We calculate the elastic constant C12 and formation energy of 8 crystals that contain hafnium. We use PET-MAD-S 1.6 and run the calculations in UPET. The table below shows the results.

<table>
<tr><th>crystal</th><th>structure</th><th>C12 (GPa)</th><th>formation energy (eV/atom)</th></tr>
<tr><td>HfTi4CN4</td><td>R3m</td><td>141</td><td>−1.81</td></tr>
<tr><td>HfSi2SnC2</td><td>P3m1</td><td>133</td><td>0.11</td></tr>
<tr><td>Hf3P2S3</td><td>P-62m</td><td>123</td><td>−1.32</td></tr>
<tr><td>HfWSi</td><td>P3m1</td><td>84</td><td>0.05</td></tr>
<tr><td>SrHfB2C2</td><td>P-3m1</td><td>44</td><td>−0.22</td></tr>
<tr><td>HfTl2As2S6</td><td>P-3</td><td>35</td><td>−0.78</td></tr>
<tr><td>HfS2</td><td>Fd-3m</td><td>33</td><td>−1.83</td></tr>
<tr><td>HfB2</td><td>P6/mmm</td><td>3</td><td>−1.08</td></tr>
</table>

In this table the formation energy and the elastic constant C12 show no clear relation.